## Maximum atomic spin moment and maximum gap near the Fermi level in point defects in crystals that contain sulfur, computed values

Here you find calculated maximum atomic spin moment and maximum gap near the Fermi level for 9 point defects in crystals that contain sulfur. The method is WC, and the program is GPAW 26.7.0. Before these calculations, the structures were relaxed with a different method, PBEsol.

| crystal | crystal structure | defect | max. spin moment of an atom (μB) | max. gap near the Fermi level (eV) |
|---|---|---|---|---|
| Sn3Se5S | – | Sb-doped, sheet, cell of 27 atoms | 0.131 | 0.201 |
| CrCuS2 | R3m | S-on-Cu antisite, +3% biaxial strain in the (0001) plane, cell of 28 atoms | 2.699 | 0.225 |
| Cu2ZnSnS4 | I-4 | Cr-doped, cell of 32 atoms | 2.017 | 0.328 |
| SnS2 | I4_1/amd | Fe-doped, cell of 24 atoms | 1.642 | 0.347 |
| SnPS3 | – | 25% Tl, sheet | 0.144 | 1.414 |
| Li3PSe2S2 | C2 | Li vacancy (site 1 of 2), cell of 31 atoms | 0.165 | 1.772 |
| Mg3CdS4 | R3m | In-doped, −1.5% biaxial strain in the (111) plane, cell of 32 atoms | 0.167 | 2.087 |
| Li3BS3 | Pnma | Li vacancy (site 2 of 2), cell of 27 atoms | 0.149 | 2.757 |
| ZnCdC4S4N4 | I-4 | N-on-S antisite, cell of 28 atoms | 0.193 | 2.985 |

Maximum gap near the Fermi level and maximum atomic spin moment seem unrelated in this set of crystals. Neither follows the other in a clear way. Split the table into two groups. The 4 crystals that contain tin have a mean maximum gap near the Fermi level of 0.573 eV. The rest have a mean of 1.965 eV.